**Density, maximum atomic spin moment and mean nearest-neighbour distance in crystals of space group P3m1**

Calculations with PBE in VASP 6.6.1 provide the density, maximum atomic spin moment and mean nearest-neighbour distance of the 12 crystals of space group P3m1 compiled below.

| crystal | density (g/cm³) | max. spin moment of an atom (μB) | mean nearest-neighbour distance (Å) |
|---|---|---|---|
| CdCo3O4 | 5.7 | 2.5 | 1.98 |
| Co2Ni2CuPd | 9.4 | 1.8 | 2.49 |
| CoRh7Ru6 | 12.0 | 1.5 | 2.64 |
| Ti5TaC4 | 6.2 | 0.2 | 2.11 |
| La2YTiO6 | 6.0 | 0.8 | 2.28 |
| Mg2CdCo3O6 | 5.9 | 2.6 | 2.14 |
| CoNiPCl | 4.8 | 1.9 | 2.22 |
| Mg2Mn4SeS5 | 3.0 | 4.4 | 2.46 |
| CrNiO2 | 6.0 | 3.1 | 2.06 |
| Zr3Mn8Al | 7.5 | 1.4 | 2.53 |
| MnZnSO | 4.2 | 4.4 | 2.11 |
| TiWCN | 10.3 | 0.6 | 2.16 |

A larger maximum atomic spin moment generally goes with a lower density in this set. Comparing CoRh7Ru6 with Ti5TaC4 gives a counterexample. The maximum atomic spin moment of CoRh7Ru6 (1.5 μB) exceeds that of Ti5TaC4 (0.2 μB), while the density of CoRh7Ru6 (12.0 g/cm³) is higher than that of Ti5TaC4 (6.2 g/cm³). A mean maximum atomic spin moment of 0.5 μB is found for the 3 crystals that contain titanium, against 2.6 μB for the rest.